Electron affinity, minimum direct gap and ionisation energy for films with (11-20) faces

The table below lists the electron affinity, minimum direct gap and ionisation energy of 11 films with (11-20) faces, all calculated with PBEsol+D3(BJ) in GPAW. These calculations start from structures that had already been relaxed with r2SCAN.

\begin{tabular}{lrrrrr}
\hline
crystal & crystal structure & film & electron affinity (eV) & minimum direct gap (eV) & ionisation energy (eV) \\
\hline
InBP2(11-20) & R3m & 7.3 Å & 4.35 & 0.8 & 4.95 \\
ZnCdSe2(11-20) & P3m1 & 8.2 Å & 4.13 & 1.7 & 5.84 \\
Al2GaAs2P(11-20) & P3m1 & 4.0 Å & 3.75 & 2.0 & 5.68 \\
Al2InP3(11-20) & P3m1 & 4.0 Å & 3.60 & 2.3 & 5.79 \\
CdSe(11-20) & wurtzite & 4.3 Å & 3.59 & 2.3 & 5.93 \\
ZnBeCdSe3(11-20) & P3m1 & 4.0 Å & 3.55 & 2.5 & 6.05 \\
AlInSbP(11-20) & R3m & 4.3 Å & 3.54 & 1.8 & 5.25 \\
Ge3Sn(11-20) & P3m1 & 8.3 Å, H-capped & 3.50 & 1.2 & 4.60 \\
Zn3SeS2(11-20) & P3m1 & 3.9 Å & 3.31 & 2.7 & 6.02 \\
Ga2AsN(11-20) & P3m1 & 3.6 Å & 3.23 & 2.1 & 5.34 \\
MgBeSe2(11-20) & P3m1 & 7.8 Å & 3.03 & 3.0 & 6.04 \\
\hline
\end{tabular}

The largest minimum direct gap in the table is that of MgBeSe2(11-20), at 3.0 eV. At the other end stands InBP2(11-20), with 0.8 eV. Crystals with a higher ionisation energy mostly have a larger minimum direct gap as well. Not every pair follows this. Although ZnCdSe2(11-20) has a higher ionisation energy than Ga2AsN(11-20) (5.84 eV against 5.34 eV), its minimum direct gap is smaller (1.7 eV against 2.1 eV). Averaged over the 5 crystals that contain selenium, the minimum direct gap is 2.4 eV, against 1.7 eV for the remaining crystals.